# Minimum optical phonon frequency and elastic constant C44 in crystals of space group P3m1

Here we compare minimum optical phonon frequency and elastic constant C44 for 13 crystals of space group P3m1. The values come from calculations with PBEsol, run in the unnamed code.

```
crystal       min. optical phonon at Γ (cm⁻¹)  C44 (GPa)
Si7Sn5                                  29.70      31.86
Ta2VWC2                                 74.30     116.87
AlWMoC                                 161.00     174.97
VMoSi2C4                                97.11      60.06
Al2In4Sb5P                              23.51      18.85
TiMoGe                                 139.25      42.52
GePbC2                                  51.36      72.56
ZrHfRuN3                               114.81     189.47
NbVSi                                  169.32      64.12
ZnCdHgTe3                               23.08      14.30
B3AsPN                                 159.92     132.96
Al2Ga4Sb3As3                            30.67      30.61
NbAlPC                                 156.66      49.32
```

Minimum optical phonon frequency spans from 23.08 cm⁻¹ for ZnCdHgTe3 to 169.32 cm⁻¹ for NbVSi. So NbVSi has the highest minimum optical phonon frequency and ZnCdHgTe3 the lowest minimum optical phonon frequency. In most cases, the minimum optical phonon frequency is higher when the elastic constant C44 is higher. This is a tendency, not a law. Not every crystal fits. ZrHfRuN3 has a higher elastic constant C44 than NbVSi (189.47 GPa against 64.12 GPa), but a lower minimum optical phonon frequency (114.81 cm⁻¹ against 169.32 cm⁻¹).